Calculated density, density of states near the Fermi level and lattice parameter a of crystals of space group P4/mmm that contain sulfur

The table below lists the density, density of states near the Fermi level and lattice parameter a of 9 crystals of space group P4/mmm that contain sulfur, as calculated with PBEsol in the unnamed plane-wave code.

| crystal | density (g/cm³) | DOS within 0.2 eV of the Fermi level (states/eV per atom) | a (Å) |
|---|---|---|---|
| Hg2TeS | 9.741 | 0.45 | 4.0832 |
| Zn2SeS | 5.878 | 0.22 | 3.6363 |
| ZnCoPb2S4 | 5.759 | 0.56 | 4.4204 |
| La4BiSbS4 | 5.705 | 0.74 | 4.5388 |
| WSO6 | 5.391 | 0.45 | 3.6997 |
| Y4BiSbS4 | 5.185 | 0.53 | 4.3984 |
| ZnCoSn2S4 | 4.376 | 0.56 | 4.4218 |
| Ba2ZnCoS4 | 4.165 | 0.45 | 4.4172 |
| ZnCoGe2S4 | 3.798 | 0.51 | 4.3587 |

The table shows a tendency for lattice parameter a and density of states near the Fermi level to increase together, though not without exceptions. The comparison of Ba2ZnCoS4 with ZnCoGe2S4 runs against this tendency. Although the lattice parameter a of Ba2ZnCoS4 is larger, at 4.4172 Å compared with 4.3587 Å, its density of states near the Fermi level of 0.45 states/eV per atom is lower than the 0.51 states/eV per atom of ZnCoGe2S4. Calculations of this type do not indicate whether each of these crystals can be synthesised. Some are known only on paper.